Table of band gaps for crystals that contain tin

This table lists the band gaps of 11 crystals that contain tin, as calculated with PW91 in FLEUR. Before these calculations, all structures were relaxed with PBE. Mean atomic masses in the table follow from the formulas and are not results of the calculations.

```
crystal,structure,mean atomic mass (u),band gap (eV)
Si2Sn,I-4m2,58,0.29
Sr2HfSnO6,P4/mmm,57,2.45
CuAgPtSn,F-43m,121,0.00
Ge3SnO8,C2/m,39,0.90
TaSnS2,P6_3/mmc,91,0.00
MgSnO3,cubic perovskite,38,0.88
Sn2Pb2TeS3,Pmmm,109,0.00
Ti2Sn,P6_3/mmc,71,0.00
HfSnPb2O6,P4/mmm,81,2.30
SrGaSnH,P3m1,69,0.35
AgAuSn2,P-3m1,136,0.00
```

Of the crystals in the table, 4 contain oxygen. Their mean band gap is 1.63 eV, while the remaining ones average 0.09 eV. Where the band gap is larger, the mean atomic mass tends to be lower. Compared with Si2Sn, HfSnPb2O6 has the larger band gap (2.30 eV against 0.29 eV), yet its mean atomic mass, at 81 u against 58 u, is higher.